Crystals that contain bismuth compared by product of resistivity and mean free path and formation energy

Below are 6 crystals that contain bismuth. Their product of resistivity and mean free path and formation energy were calculated using PBE as implemented in Quantum ESPRESSO.

```
crystal,resistivity × mean free path (×10⁻¹⁶ Ω m²),formation energy (eV/atom)
YBi (rock salt),59.87,-0.92
ScBi (rock salt),44.43,-0.68
TlBi2 (P6/mmm),10.93,-0.01
NiBi (NiAs type),9.02,0.00
HgBi2 (P6/mmm),10.87,0.05
AgBi2 (R-3m),9.36,0.13
```

In most cases a crystal with a higher formation energy has a smaller product of resistivity and mean free path. The tendency does not hold for HgBi2 against NiBi: the formation energy is higher for HgBi2 (0.05 eV/atom against 0.00 eV/atom), whereas its product of resistivity and mean free path is larger (10.87 ×10⁻¹⁶ Ω m² against 9.02 ×10⁻¹⁶ Ω m²). The product of resistivity and mean free path ranges from 9.02 ×10⁻¹⁶ Ω m² for NiBi to 59.87 ×10⁻¹⁶ Ω m² for YBi.